We ran HSEsol calculations in VASP on 8 crystals that contain tin, and the table shows the resulting band gap and mean nearest-neighbour distance.

```
crystal           band gap (eV)  mean nearest-neighbour distance (Å)
Zn2GeSnAs4 (I-4)            1.0                                2.453
ZnSnAs2 (I-42d)             0.8                                2.486
CdSnP2 (I-42d)              1.2                                2.512
Cd2SnPbP4 (I-4)             0.7                                2.524
Cu3Sn (Fm-3m)               0.0                                2.624
Pd3Sn (Fm-3m)               0.0                                2.726
Au3Sn (Fm-3m)               0.0                                2.886
Sn2PbTe3 (P-3m1)            0.4                                3.155
```

Crystals with a larger mean nearest-neighbour distance mostly have a smaller band gap, although the trend is not strict. One exception to this is Sn2PbTe3, which has a larger mean nearest-neighbour distance than Cu3Sn (3.155 Å against 2.624 Å), yet its band gap of 0.4 eV is larger than the 0.0 eV of Cu3Sn. A similar mean nearest-neighbour distance does not guarantee a similar band gap, as CdSnP2 and Cd2SnPbP4 show. Their mean nearest-neighbour distance values are 2.512 Å and 2.524 Å, but their band gap values are 1.2 eV and 0.7 eV.